Calculated band gap and mean nearest-neighbour distance of crystals that contain arsenic

For this exercise we took 16 crystals that contain arsenic and calculated their band gap and mean nearest-neighbour distance with PBEsol+D3(BJ), using GPAW 26.7.0. The results are in the table. The mean atomic mass depended only on the formula, so it was not part of the calculated results.

```
crystal             band gap (eV)  mean atomic mass (u)  mean nearest-neighbour distance (Å)
GaBAsN (P-6m2)                0.5                 42.37                                1.906
ZnAlAsSe (R3m)                1.5                 61.56                                2.407
B4AsN3 (P-43m)                0.4                 20.02                                1.678
In2SbAs (R3m)                 0.0                106.58                                2.651
Al2AsP (P-4m2)                1.1                 39.96                                2.382
Ga2InAs3 (P3m1)               0.0                 79.84                                2.464
AlAs (zinc blende)            1.3                 50.95                                2.440
GaInAs2 (P3m1)                0.0                 83.60                                2.486
Al2InAsP2 (I-4m2)             1.4                 50.94                                2.402
In2SbAs (P-4m2)               0.0                106.58                                2.665
Al4GaInAs6 (C222)             1.3                 61.83                                2.452
AlGa2As3 (I-4m2)              1.0                 65.20                                2.439
Al4AsP3 (Amm2)                1.1                 34.47                                2.363
Ga2AsP (Pmn2_1)               1.2                 61.34                                2.375
ZnSiAsP (P3m1)                0.0                 49.84                                2.268
AlIn2AsN2 (P3m1)              0.0                 59.93                                2.110
```

Of all the crystals, In2SbAs (P-4m2) had the largest mean nearest-neighbour distance (2.665 Å), while B4AsN3 had the smallest (1.678 Å). The mean nearest-neighbour distance and the mean atomic mass tended to move together. Crystals whose mean nearest-neighbour distance was larger mostly had a mean atomic mass that was higher. The trend did not hold for every pair. Al2AsP had the larger mean nearest-neighbour distance (2.382 Å against 2.110 Å), yet its mean atomic mass (39.96 u) was lower than that of AlIn2AsN2 (59.93 u). The tendency did not hold for AlAs and ZnAlAsSe either. Although AlAs had a larger mean nearest-neighbour distance (2.440 Å, compared with 2.407 Å for ZnAlAsSe), its mean atomic mass (50.95 u) was lower than that of ZnAlAsSe (61.56 u).

The band gaps we obtained with PBEsol+D3(BJ) are likely to be smaller than measured band gaps, since this is usually the case for PBEsol+D3(BJ).